**Calculated values of band gaps, crystals that contain zinc**

Values of band gaps were calculated for 10 crystals that contain zinc using HSEsol in VASP 6.6.1 and are tabulated here. Mean atomic masses are taken from the chemical formulas, not from the calculations.

```
crystal           mean atomic mass (u)  band gap (eV)
ZnCdTe2 (Pmc2_1)                108.25           1.79
MgZnCd2Te4 (Pm)                 103.11           1.94
ZnHgSeS (P3m1)                   94.25           1.19
Zn3HgSe4 (P-4m2)                 89.08           1.45
ZnSnAs2 (I-42d)                  83.48           0.77
ZnBeTe2 (Pmc2_1)                 82.40           2.31
Zn3CdSe4 (P-4m2)                 78.05           2.00
Zn2GeSnAs4 (I-4)                 77.72           0.95
ZnGeAs2 (I-42d)                  71.96           1.12
ZnBeS2 (Pmc2_1)                  34.63           4.24
```

Of the crystals in the table, ZnBeS2 has the largest band gap, at 4.24 eV, and ZnSnAs2 has the smallest band gap, at 0.77 eV. The data give no clear connection between mean atomic mass and band gap. The mean atomic mass is almost equal for ZnSnAs2 and ZnBeTe2, at 83.48 u and 82.40 u. Their band gap differs clearly, with 0.77 eV against 2.31 eV. Splitting the table, the 3 crystals that contain arsenic give a mean band gap of 0.95 eV and the others a mean of 2.13 eV.